Copper interstitials, maximum gap near the Fermi level and defect formation energy

For 10 copper interstitials we now have maximum gap near the Fermi level and defect formation energy, calculated at the r2SCAN level in VASP. They are all in the table.

```
crystal     crystal structure                             defect  max. gap near the Fermi level (eV)  defect formation energy (eV)
In5AgSe4S4              P-42m  Cu interstitial, cell of 29 atoms                                 0.3                         0.566
CdO                  wurtzite  Cu interstitial, cell of 37 atoms                                 0.4                         1.174
PbS                 rock salt  Cu interstitial, cell of 33 atoms                                 0.6                         1.478
InAgSe2                 I-42d  Cu interstitial, cell of 33 atoms                                 0.2                         1.591
KBiS2                    R-3m  Cu interstitial, cell of 29 atoms                                 1.6                         1.903
Cd4SeS3                  P3m1  Cu interstitial, cell of 33 atoms                                 0.9                         2.075
TaNbO5                   Immm  Cu interstitial, cell of 29 atoms                                 0.7                         2.091
KH                  rock salt  Cu interstitial, cell of 33 atoms                                 2.4                         2.349
GaCuS2                  I-42d  Cu interstitial, cell of 33 atoms                                 1.1                         2.886
CaCN2                    R-3m  Cu interstitial, cell of 33 atoms                                 2.1                         3.995
```

The Cu interstitial in CaCN2 comes out with the highest defect formation energy, 3.995 eV. The lowest defect formation energy belongs to the Cu interstitial in In5AgSe4S4, at 0.566 eV. There is a general tendency for a higher defect formation energy to come with a larger maximum gap near the Fermi level. Compare the Cu interstitial in InAgSe2 with the Cu interstitial in CdO: defect formation energy is 1.591 eV and 1.174 eV, maximum gap near the Fermi level is 0.2 eV and 0.4 eV. So the Cu interstitial in InAgSe2 has the higher defect formation energy but the smaller maximum gap near the Fermi level. Likewise for the Cu interstitial in TaNbO5 and the Cu interstitial in KBiS2: with 2.091 eV against 1.903 eV, the Cu interstitial in TaNbO5 has the higher defect formation energy, yet the Cu interstitial in TaNbO5 is the one whose maximum gap near the Fermi level is smaller (0.7 eV vs. 1.6 eV). The defect energies listed are for neutral defects, with the pure elements as the source and sink of atoms.